Data: lattice parameter a and density of states near the Fermi level of crystals of space group P-6m2 that contain selenium

Below are lattice parameter a and density of states near the Fermi level for 9 crystals of space group P-6m2 that contain selenium. The values were computed with r2SCAN+D3(BJ), using VASP.

```
crystal,a (Å),DOS within 0.2 eV of the Fermi level (states/eV per atom)
MgSnTeSe,4.465,0.51
NbTlTe2Se2,3.796,1.09
ScNbTe2Se2,3.795,0.97
NbInTe2Se2,3.746,1.15
NbGaTe2Se2,3.654,1.10
NbAlTe2Se2,3.642,1.07
YTaSe4,3.586,1.07
TiWTe2Se2,3.465,0.28
NbWTe2Se2,3.451,0.69
```

Density of states near the Fermi level ranges from 0.28 states/eV per atom for TiWTe2Se2 to 1.15 states/eV per atom for NbInTe2Se2. In this table, density of states near the Fermi level does not follow lattice parameter a in any clear way. The lattice parameter a of TiWTe2Se2 (3.465 Å) is close to that of NbWTe2Se2 (3.451 Å). Their densities of states near the Fermi level differ clearly: 0.28 states/eV per atom against 0.69 states/eV per atom. Some of these crystals exist only on paper. The calculations do not show whether each can be made.